Using the unnamed code, the maximum zone-centre phonon frequency without LO shift, mean nearest-neighbour distance and minimum optical phonon frequency of 10 crystals of space group I4/mmm were calculated with PBE+D3(BJ). The results are tabulated below.

<table>
<tr><th>crystal</th><th>max. phonon at Γ, no LO shift (cm⁻¹)</th><th>mean nearest-neighbour distance (Å)</th><th>min. optical phonon at Γ (cm⁻¹)</th></tr>
<tr><td>GeF4</td><td>760.65</td><td>1.79</td><td>116.06</td></tr>
<tr><td>Sr2CaCu2As2O8</td><td>724.58</td><td>2.05</td><td>-330.20</td></tr>
<tr><td>SnF4</td><td>649.95</td><td>1.97</td><td>131.97</td></tr>
<tr><td>Hf2CS2</td><td>586.74</td><td>2.37</td><td>50.43</td></tr>
<tr><td>Ti2CS2</td><td>584.05</td><td>2.23</td><td>145.51</td></tr>
<tr><td>PbF4</td><td>571.68</td><td>2.07</td><td>109.83</td></tr>
<tr><td>Zr2CS2</td><td>522.29</td><td>2.39</td><td>70.94</td></tr>
<tr><td>BaSe2</td><td>267.46</td><td>2.72</td><td>46.83</td></tr>
<tr><td>SrSe2</td><td>253.61</td><td>2.69</td><td>38.34</td></tr>
<tr><td>MgSe2</td><td>210.29</td><td>2.64</td><td>-106.97</td></tr>
</table>

Of the listed crystals, BaSe2 has the largest mean nearest-neighbour distance, at 2.72 Å, and GeF4 the smallest, at 1.79 Å. Crystals with a larger mean nearest-neighbour distance mostly have a lower maximum zone-centre phonon frequency without LO shift. An exception is seen for Hf2CS2 and PbF4: Hf2CS2 has the larger mean nearest-neighbour distance of the two (2.37 Å against 2.07 Å), yet its maximum zone-centre phonon frequency without LO shift is higher (586.74 cm⁻¹ against 571.68 cm⁻¹). A further exception is given by BaSe2 and MgSe2: the mean nearest-neighbour distance of BaSe2 is larger (2.72 Å against 2.64 Å), yet its maximum zone-centre phonon frequency without LO shift is higher (267.46 cm⁻¹ against 210.29 cm⁻¹). No monotonic trend in mean nearest-neighbour distance is found down the group in the series Ti2CS2 2.23 Å, Zr2CS2 2.39 Å, Hf2CS2 2.37 Å, in which only one element is varied. Imaginary phonon frequencies are listed as negative values in the table. Where such values occur, the structure is not stable in the given form.